Using PBE in SIESTA 5.4.2, we obtained the density of states near the Fermi level and mean nearest-neighbour distance of 6 films with (11-20) faces. The table shows them.

```
crystal	crystal structure	film	DOS within 0.2 eV of the Fermi level (states/eV per atom)	mean nearest-neighbour distance (Å)
Ti4C3N(11-20)	R-3m	4.6 Å	0.507	2.110
Ca2N(11-20)	R-3m	5.3 Å	0.613	2.253
Al4P2TeS2(11-20)	–	8 Å, Te at the surface	0.414	2.442
CdCu2Sn(11-20)	P-6m2	8.4 Å	0.441	2.577
Ca2P(11-20)	R-3m	10.4 Å	0.372	2.766
AlAg(11-20)	R-3m	7.4 Å	0.340	2.779
```

Mean nearest-neighbour distance and density of states near the Fermi level mostly run in opposite directions. A larger mean nearest-neighbour distance usually comes with a lower density of states near the Fermi level. Compare Ca2N(11-20) with Ti4C3N(11-20). The mean nearest-neighbour distance of Ca2N(11-20) is larger, at 2.253 Å against 2.110 Å. But its density of states near the Fermi level is higher, at 0.613 states/eV per atom against 0.507 states/eV per atom. For density of states near the Fermi level, Ca2N(11-20) stands at the top with 0.613 states/eV per atom. AlAg(11-20) stands at the bottom with 0.340 states/eV per atom.